We calculated the shear modulus, lattice parameter a and bulk modulus of 12 crystals with the rock-salt structure with MACE-MPA-0, using MACE 0.3.16, and the results are collected in the following table.

| crystal | shear modulus (GPa) | a (Å) | bulk modulus (GPa) |
|---|---|---|---|
| TiSi | 39.09 | 5.051 | 114 |
| InS | 17.56 | 5.652 | 53 |
| PtSi | 29.73 | 5.044 | 132 |
| NbC | 176.40 | 4.502 | 335 |
| MgSe | 42.11 | 5.500 | 62 |
| PbSe | 22.02 | 6.229 | 44 |
| ThC | 64.72 | 5.342 | 138 |
| TaSi | 102.94 | 5.073 | 114 |
| PrP | 55.16 | 5.947 | 75 |
| SiC | 204.28 | 4.089 | 201 |
| AlP | 51.36 | 5.065 | 96 |
| BiSb | 20.62 | 6.384 | 45 |

Of all entries, NbC shows the highest bulk modulus, 335 GPa, and PbSe the lowest, 44 GPa. In general, a higher bulk modulus is accompanied by a smaller lattice parameter a. Not all crystals follow this pattern. The bulk modulus is higher for ThC (138 GPa) than for TiSi (114 GPa), whereas the lattice parameter a of ThC (5.342 Å) is larger than that of TiSi (5.051 Å). Those 3 crystals that contain carbon show a mean bulk modulus of 225 GPa, whereas the others show 82 GPa.